**Computed density, formation energy and mean nearest-neighbour distance for a set of crystals that contain lead**

Listed below are the density, formation energy and mean nearest-neighbour distance of 9 crystals that contain lead, as obtained from calculations at the revPBE+D3(BJ) level with SIESTA 5.4.2. Unlike the other columns, the mean atomic mass is not a result of the calculations but is obtained from the formula of each crystal.

| crystal | structure | mean atomic mass (u) | density (g/cm³) | formation energy (eV/atom) | mean nearest-neighbour distance (Å) |
|---|---|---|---|---|---|
| Cs2SnPbBr6 | P4/mmm | 107 | 4.433 | −1.7341 | 3.15 |
| Cs2SnPbIBr5 | Pmmm | 112 | 4.466 | −1.6875 | 3.16 |
| Cs2GePbI6 | P4/m | 131 | 4.807 | −1.4178 | 3.21 |
| Cs2SnPbI4Br2 | Pmmm | 126 | 4.601 | −1.5855 | 3.28 |
| CsPbI2Br | Pmmm | 135 | 5.122 | −1.6112 | 3.28 |
| CsPbI2Br | P4/mmm | 135 | 4.800 | −1.6064 | 3.30 |
| Cs2SnPbI5Br | Pmmm | 131 | 4.637 | −1.5568 | 3.30 |
| CsPbI3 | P4/mbm | 144 | 4.935 | −1.5001 | 3.34 |
| Cs2SnPbI6 | P4/mmm | 135 | 4.693 | −1.5392 | 3.35 |

The data suggest a general tendency: where the mean atomic mass is higher, the mean nearest-neighbour distance is usually larger too. One departure from the trend concerns CsPbI2Br (Pmmm) and Cs2SnPbI5Br. With 135 u against 131 u, CsPbI2Br (Pmmm) has the higher mean atomic mass, but its mean nearest-neighbour distance (3.28 Å) is smaller than that of Cs2SnPbI5Br (3.30 Å). Cs2SnPbI6 shows the largest mean nearest-neighbour distance in the set, 3.35 Å, while the smallest mean nearest-neighbour distance, 3.15 Å, is found for Cs2SnPbBr6.